For 6 crystals of space group R3m, the Fermi velocity and density of states near the Fermi level come from calculations with PBE in VASP 6.6.1. The table collects them. The structures used here were relaxed with r2SCAN before these calculations were made. The calculations do not give the mean atomic mass. It is derived from the formula of each crystal.

| crystal | mean atomic mass (u) | mean Fermi velocity (×10⁵ m/s) | DOS within 0.2 eV of the Fermi level (states/eV per atom) |
|---|---|---|---|
| In2AsN | 79.6 | 3.55 | 0.18 |
| ScNbCS | 45.5 | 3.10 | 0.30 |
| TiTaC | 80.3 | 3.56 | 0.68 |
| TiMoC | 51.9 | 2.56 | 0.74 |
| TiNbC | 50.9 | 3.22 | 0.76 |
| TiVC | 36.9 | 2.66 | 0.88 |

At the top of the range in Fermi velocity is TiTaC, with 3.56 ×10⁵ m/s. At the bottom is TiMoC, with 2.56 ×10⁵ m/s. The Fermi velocity and the mean atomic mass tend to rise together. A higher Fermi velocity usually comes with a higher mean atomic mass. ScNbCS and TiMoC break the tendency. With 3.10 ×10⁵ m/s, ScNbCS has a higher Fermi velocity than TiMoC, which has 2.56 ×10⁵ m/s. Yet the mean atomic mass of ScNbCS, 45.5 u, is lower than that of TiMoC, 51.9 u. Down the group, the Fermi velocity rises without a break: TiVC 2.66 ×10⁵ m/s, TiNbC 3.22 ×10⁵ m/s, TiTaC 3.56 ×10⁵ m/s.